Calculations with PBE+U in SIESTA give the maximum atomic spin moment and gap between filled and empty levels for the 13 point defects in crystals that contain oxygen in the table below. The crystal structures used here had been relaxed beforehand with PBEsol.

```
crystal    crystal structure                                      defect  max. spin moment of an atom (μB)  gap between filled and empty levels (eV)
HfTi3O8                   Cm                   N-doped, cell of 36 atoms                              0.71                                      0.54
InFe3O6                   R3  Fe vacancy (site 2 of 3), cell of 39 atoms                              4.16                                      0.56
LiSiNO                Pca2_1                  Mn-doped, cell of 32 atoms                              4.03                                      0.86
BaTiB2O6                 R-3                  Sb-doped, cell of 40 atoms                              0.27                                      0.12
BaSrTi2O6               P4mm  Ti vacancy (site 1 of 2), cell of 29 atoms                              0.62                                      0.00
ZrHfO4                I4_1/a                  Cu-doped, cell of 24 atoms                              0.35                                      0.39
ZrHfTi2O8                 Pm  Ti vacancy (site 1 of 2), cell of 23 atoms                              0.97                                      0.51
Zn3CdO4                   Pm                  Cu-doped, cell of 32 atoms                              0.73                                      0.44
TiZnO3                   R3c                                      25% Al                              0.63                                      0.26
Mn2ZnO4             I4_1/amd         Mn-on-Zn antisite, cell of 28 atoms                              4.61                                      0.96
La3FeO6                   R3                   P-doped, cell of 30 atoms                              4.13                                      0.54
LiTaGeO5                C2/c                  Co-doped, cell of 32 atoms                              2.07                                      0.94
SrCrO4                P2_1/c                   Y-doped, cell of 24 atoms                              0.79                                      0.00
```

- Crystals with a larger gap between filled and empty levels mostly have a larger maximum atomic spin moment as well.
- One exception: Cu-doped ZrHfO4 has a larger gap between filled and empty levels than Y-doped SrCrO4 (0.39 eV against 0.00 eV), while its maximum atomic spin moment is smaller (0.35 μB against 0.79 μB).
- Likewise, Co-doped LiTaGeO5 has a larger gap between filled and empty levels than the Fe vacancy in InFe3O6 (0.94 eV and 0.56 eV), while its maximum atomic spin moment is smaller: 2.07 μB for Co-doped LiTaGeO5 and 4.16 μB for the Fe vacancy in InFe3O6.
- The 5 crystals that contain titanium have a mean maximum atomic spin moment of 0.64 μB, the others one of 2.61 μB.
- Of all the crystals in the table, the Mn-on-Zn antisite in Mn2ZnO4 has the largest maximum atomic spin moment, 4.61 μB, and Sb-doped BaTiB2O6 the smallest, 0.27 μB.